### Calculated minimum direct gap and effective hole mass for crystals of two elements

Here we look at 6 crystals of two elements. For each one, the table gives the minimum direct gap and effective hole mass, calculated with PBE using FLEUR. These calculations did not relax the structures themselves. The structures had already been relaxed with LDA.

| crystal | structure | minimum direct gap (eV) | hole mass (mₑ) |
|---|---|---|---|
| PdAs2 | C2/c | 0.50 | 0.198 |
| ScN | P6_3/mmc | 1.09 | 0.338 |
| GaP | R-3m | 1.33 | 0.234 |
| Rb2Te | P6_3/mmc | 1.74 | 0.459 |
| GaN | wurtzite | 2.11 | 0.432 |
| CaF2 | fluorite | 8.02 | 1.849 |

The crystal with the largest minimum direct gap is CaF2 (8.02 eV), and the one with the smallest minimum direct gap is PdAs2 (0.50 eV). Comparing any two crystals in the table, the one with the larger minimum direct gap will usually have the larger effective hole mass too. This is a general pattern rather than a rule without exceptions. GaP does not follow this pattern. Its minimum direct gap of 1.33 eV is larger than the 1.09 eV of ScN, yet its effective hole mass, 0.234 mₑ, is smaller than that of ScN (0.338 mₑ).